**Calculated bulk modulus, mean nearest-neighbour distance and Young's modulus for crystals that contain gallium**

The bulk modulus, mean nearest-neighbour distance and Young's modulus of 9 crystals that contain gallium were computed in UPET at the PET-OMat-S level and are listed here.

```
crystal             bulk modulus (GPa)  mean nearest-neighbour distance (Å)  Young's modulus (GPa)
Sc2AlGa4InAs8 (Pm)                54.9                                2.519                     54
SrScGa8 (C2/m)                    54.9                                2.652                     55
Ga5Sb2P3 (R3m)                    57.1                                2.441                     84
AlGa8InAs10 (P-4)                 58.0                                2.498                     89
GaInSbN (Pmm2)                    60.5                                2.241                     47
Sc2Ga8Cu (P4/mmm)                 71.7                                2.716                     81
GaIn2Cu3O6 (C2/m)                127.4                                1.925                    121
GaBAsN (R3m)                     129.3                                1.809                    225
AlGa2In3N6 (C2/m)                178.7                                2.170                    221
```

As the mean nearest-neighbour distance increases, the bulk modulus mostly decreases. Compare Sc2Ga8Cu with Ga5Sb2P3: the mean nearest-neighbour distance is 2.716 Å against 2.441 Å, while the bulk modulus is 71.7 GPa against 57.1 GPa, so Sc2Ga8Cu has the higher bulk modulus despite the larger mean nearest-neighbour distance. The largest mean nearest-neighbour distance in the table belongs to Sc2Ga8Cu, at 2.716 Å, and the smallest to GaBAsN, at 1.809 Å.